Computed mean nearest-neighbour distance and work function for films with (001) faces

For 10 films with (001) faces, the mean nearest-neighbour distance and work function were calculated with r2SCAN using VASP 6.6.1. The results are tabulated below.

| crystal | crystal structure | film | mean nearest-neighbour distance (Å) | work function (eV) |
|---|---|---|---|---|
| YAs(001) | rock salt | 11.5 Å | 2.87 | 3.89 |
| Ta4InTe4Se4(001) | F-43m | 16.5 Å | 2.61 | 4.85 |
| CuAg(001) | P4/nmm | 21.5 Å | 2.59 | 4.37 |
| HfSi(001) | Pnma | 10.4 Å | 2.55 | 4.08 |
| FeSi(001) | P2_13 | 6.6 Å | 2.31 | 4.37 |
| PtGe(001) | Pnma | 6.1 Å | 2.51 | 4.76 |
| NiAuSn(001) | I4/mmm | 6.3 Å | 2.65 | 4.56 |
| Nb2VCN2(001) | I4/mmm | 6.7 Å | 2.10 | 2.93 |
| AlAs(001) | rock salt | 5.2 Å | 2.51 | 5.14 |
| TiCu2(001) | Cmcm | 4.4 Å | 2.51 | 4.57 |

The work function and the mean nearest-neighbour distance showed no evident connection across these crystals. The largest mean nearest-neighbour distance in the table belonged to YAs(001) (2.87 Å), the smallest to Nb2VCN2(001) (2.10 Å).